### Crystals of three elements: volume per atom, elastic constant C11 and transverse speed of sound

The following table holds calculated volume per atom, elastic constant C11 and transverse speed of sound for 8 crystals of three elements. The unnamed code was used with PBEsol for all of them.

```
crystal  structure  volume per atom (Å³)  C11 (GPa)  transverse speed of sound (km/s)
Ta3NbC2       P3m1                13.664        477                              3.17
TaSN        P4/nmm                12.568        312                              2.76
TiAl2Rh     P4/mmm                14.552        218                              3.43
SrPt2Si     P6_222                19.861        176                              1.90
La3GaO       Pm-3m                24.121        144                              2.33
Ga7As6P         R3                22.261        139                              2.94
In2SbAs       P3m1                31.343         81                              1.97
Rb2WCl6      Fm-3m                26.574         22                              1.39
```

Crystals with a higher transverse speed of sound mostly have a higher elastic constant C11 as well. An exception is Ga7As6P. Its transverse speed of sound of 2.94 km/s is higher than the 1.90 km/s of SrPt2Si. Its elastic constant C11 of 139 GPa is lower than the 176 GPa of SrPt2Si.